This brief covers 12 films that contain tellurium. The mean nearest-neighbour distance, surface energy, ionisation energy and band gap in the table come from my PBEsol calculations in GPAW.

\begin{tabular}{lrrrrrr}
\hline
crystal & crystal structure & film & mean nearest-neighbour distance (Å) & surface energy (J/m²) & ionisation energy (eV) & band gap (eV) \\
\hline
Y2TeO6(10-11) & R-3 & 4.9 Å & 1.967 & 0.8 & 5.802 & 2.9 \\
TaBiTe4(100) & Pmn2\_1 & 3.9 Å & 2.668 & 0.2 & 5.516 & 1.8 \\
Zn4Te2SeS(11-20) & P3m1 & 10.2 Å & 2.425 & 0.2 & 5.305 & 1.7 \\
BeCd4Te3Se2(010) & Cm & 8.7 Å & 2.513 & 0.3 & 5.505 & 1.6 \\
Cd3Te2Se(100) & I-4m2 & 6.8 Å & 2.683 & 0.3 & 5.290 & 1.3 \\
In2Te5(100) & I4/m & 8.0 Å & 2.764 & 0.2 & 5.369 & 1.2 \\
LiGaTe2(11-20) & R3m & 8.7 Å & 2.573 & 0.2 & 5.298 & 1.1 \\
CdPbTeSe(11-20) & R3m & 8.5 Å & 2.728 & 0.3 & 4.800 & 0.8 \\
PbTe(110) & rock salt & 9.2 Å & 3.032 & 0.3 & 4.729 & 0.8 \\
GeSnTeSe(010) & R3m & 6.3 Å & 2.638 & 0.4 & 4.540 & 0.3 \\
BaHfTe3(100) & Pnma & 4.0 Å & 2.894 & 0.7 & 4.636 & 0.3 \\
MnCdTeSe(11-20) & R3m & 8.7 Å & 2.561 & 0.3 & 4.711 & 0.3 \\
\hline
\end{tabular}

For ionisation energy, the range runs from 4.540 eV for GeSnTeSe(010) up to 5.802 eV for Y2TeO6(10-11). On the whole, the ionisation energy follows the band gap: a larger band gap mostly comes with a higher ionisation energy. Zn4Te2SeS(11-20) and BeCd4Te3Se2(010) do not fit the tendency. With 1.7 eV against 1.6 eV, Zn4Te2SeS(11-20) has the larger band gap, while its ionisation energy of 5.305 eV is lower than the 5.505 eV of BeCd4Te3Se2(010).